**Crystals of three elements: minimum direct gaps**

Listed here are 13 crystals of three elements with their minimum direct gaps, as calculated with PBEsol in FLEUR MaX-R8.1. The structures used here had been relaxed beforehand with r2SCAN, not with the method of the calculations themselves. Of the quantities listed, only the mean atomic mass is not a calculated value, because it is given by the formula.

| crystal | mean atomic mass (u) | minimum direct gap (eV) |
|---|---|---|
| ZrHfO4 (P-4m2) | 56 | 4.313 |
| LuYO3 (P3m1) | 62 | 4.005 |
| CaZrO3 (cubic perovskite) | 36 | 3.567 |
| LiYS2 (I-42d) | 40 | 3.064 |
| MgZnS2 (I-42d) | 38 | 2.639 |
| TiPdGe (half-Heusler) | 76 | 1.480 |
| Ge3SnO8 (C2/m) | 39 | 1.303 |
| MgZn3O4 (Cc) | 36 | 1.292 |
| Al2AsP (Pmn2_1) | 40 | 1.278 |
| AlGa2As3 (P3m1) | 65 | 0.701 |
| Cd5HgS6 (P3m1) | 80 | 0.558 |
| W3MoO12 (I4mm) | 52 | 0.358 |
| GaInN2 (P3m1) | 53 | 0.297 |

I find no clear connection between mean atomic mass and minimum direct gap among these crystals. No crystal here exceeds the minimum direct gap of ZrHfO4, which is 4.313 eV, and none falls below that of GaInN2, which is 0.297 eV.